# Calculated density, elastic constant C33 and transverse speed of sound of crystals that contain platinum

The density, elastic constant C33 and transverse speed of sound of 14 crystals that contain platinum were computed with SevenNet-0. SevenNet 0.13.0 was used for all runs, and the table shows the results.

```
crystal              density (g/cm³)  C33 (GPa)  transverse speed of sound (km/s)
CuPtO2 (R-3m)                   10.9      635.1                              2.19
FeNi2Pt (R-3m)                  12.3      408.5                              2.32
NbPt6Mo (P-6m2)                 17.8      321.6                              1.66
YFePt4 (P-6m2)                  14.3      302.9                              1.77
Fe2Co3Cu2Pt7 (P4mm)             15.4      249.9                              1.95
Ni2CuPt12 (I4/m)                18.7      240.1                              1.54
Ni2Pt12Ru (I4/m)                18.9      238.0                              1.58
Al4AgPtRu2 (R-3m)                8.9      229.4                              1.95
Al3CoNiPt (P4mm)                 8.5      203.7                              1.78
Co2Cu4PtRu (P4mm)               11.2      182.7                              1.88
LuPtBi (P4_2/mmc)               12.7      146.2                              1.29
Ba2Pt3O8 (R-3m)                  7.9      103.6                              1.59
HfPtBi (I4mm)                   14.0       90.0                              1.26
PtPb2 (P31m)                    12.3       31.1                              0.80
```

Of all crystals in the table, FeNi2Pt has the highest transverse speed of sound and PtPb2 the lowest. As a tendency, the transverse speed of sound is higher in crystals whose elastic constant C33 is higher. NbPt6Mo and Al4AgPtRu2 break the tendency. With 321.6 GPa, NbPt6Mo has a higher elastic constant C33 than Al4AgPtRu2, which has 229.4 GPa. Yet the transverse speed of sound of NbPt6Mo, 1.66 km/s, is lower than that of Al4AgPtRu2, 1.95 km/s. Ni2CuPt12 and Co2Cu4PtRu form one more exception. The elastic constant C33 is higher for Ni2CuPt12 (240.1 GPa) than for Co2Cu4PtRu (182.7 GPa). The transverse speed of sound, however, is lower for Ni2CuPt12. It is 1.54 km/s, compared with 1.88 km/s for Co2Cu4PtRu. The mean transverse speed of sound is 2.01 km/s for the 3 crystals that contain iron, and 1.59 km/s for the others.